# Crystals that contain sulfur: mean nearest-neighbour distances

What follows is a table of mean nearest-neighbour distances for 12 crystals that contain sulfur, computed with PBEsol in VASP 6.6.1. I should add that the mean atomic mass was not calculated in the runs. You get it from the formula alone. Keep in mind that calculations like these don't tell us whether all of these crystals can actually be made. Some of them exist only on paper.

<table>
<tr><th>crystal</th><th>mean atomic mass (u)</th><th>mean nearest-neighbour distance (Å)</th></tr>
<tr><td>Pb8TeSe3S4 (Pm)</td><td>134</td><td>3.00</td></tr>
<tr><td>SnPb2TeS2 (Immm)</td><td>121</td><td>2.94</td></tr>
<tr><td>Ge6TeSe2S3 (P2/m)</td><td>68</td><td>2.73</td></tr>
<tr><td>Cd4Te2SeS (Pmm2)</td><td>102</td><td>2.64</td></tr>
<tr><td>Ag4SnSe2S2 (P-42_1m)</td><td>86</td><td>2.54</td></tr>
<tr><td>Li4Se3S (P3m1)</td><td>37</td><td>2.51</td></tr>
<tr><td>CaZn2Cd3S6 (P3m1)</td><td>58</td><td>2.44</td></tr>
<tr><td>Zr2Ti2SeS7 (Cm)</td><td>48</td><td>2.42</td></tr>
<tr><td>MnS (wurtzite)</td><td>43</td><td>2.40</td></tr>
<tr><td>GaTlCu2S4 (I-4)</td><td>66</td><td>2.31</td></tr>
<tr><td>Ti4BS2N (P-3m1)</td><td>35</td><td>2.24</td></tr>
<tr><td>Ni3S4 (Fd-3m)</td><td>43</td><td>2.18</td></tr>
</table>

The mean nearest-neighbour distance is largest for Pb8TeSe3S4 (3.00 Å) and smallest for Ni3S4 (2.18 Å). The mean atomic mass and the mean nearest-neighbour distance mostly move together in this table, with a higher mean atomic mass usually meaning a larger mean nearest-neighbour distance. Compare GaTlCu2S4 with Li4Se3S: the mean atomic mass is 66 u for GaTlCu2S4 and 37 u for Li4Se3S, so GaTlCu2S4 has the higher mean atomic mass. Even so, its mean nearest-neighbour distance of 2.31 Å is smaller than the 2.51 Å of Li4Se3S.